## Table of formation energy, volume per atom and density for crystals that contain palladium

This table covers 8 crystals that contain palladium. Its columns give the formation energy, volume per atom and density. The numbers come from SevenNet-l3i5 calculations run in SevenNet. The column with the mean atomic mass needs no calculation. You can get it from the formula alone.

<table>
<tr><th>crystal</th><th>structure</th><th>formation energy (eV/atom)</th><th>volume per atom (Å³)</th><th>mean atomic mass (u)</th><th>density (g/cm³)</th></tr>
<tr><td>NiPd2Pt2Ge</td><td>Pmmm</td><td>-0.12</td><td>16.602</td><td>122.4</td><td>12.2</td></tr>
<tr><td>PdTeSe</td><td>P3m1</td><td>-0.31</td><td>22.839</td><td>104.3</td><td>7.6</td></tr>
<tr><td>Ni2Cu3Pd4Sn3</td><td>P3m1</td><td>-0.24</td><td>15.234</td><td>90.8</td><td>9.9</td></tr>
<tr><td>PdPtSi2</td><td>Pmc2_1</td><td>-0.61</td><td>15.287</td><td>89.4</td><td>9.7</td></tr>
<tr><td>PdIrSi2</td><td>P2_1/m</td><td>-0.63</td><td>14.905</td><td>88.7</td><td>9.9</td></tr>
<tr><td>NiPdGe2</td><td>P2_1/m</td><td>-0.37</td><td>15.256</td><td>77.6</td><td>8.4</td></tr>
<tr><td>MnFeNiPd</td><td>Pmmm</td><td>-0.05</td><td>12.688</td><td>69.0</td><td>9.0</td></tr>
<tr><td>TiPdSi4</td><td>Amm2</td><td>-0.34</td><td>14.582</td><td>44.4</td><td>5.1</td></tr>
</table>

- Which crystal has the largest volume per atom? The answer is PdTeSe, with 22.839 Å³. The smallest volume per atom is found for MnFeNiPd, with 12.688 Å³.
- The volume per atom and the mean atomic mass tend to move together. Where the volume per atom is larger, the mean atomic mass is usually higher too. A few crystals may not follow this.
- Here is one exception. The volume per atom of PdTeSe is 22.839 Å³, and that of NiPd2Pt2Ge is 16.602 Å³. So PdTeSe has the larger volume per atom. But the mean atomic mass of PdTeSe is lower: 104.3 u, compared with 122.4 u for NiPd2Pt2Ge.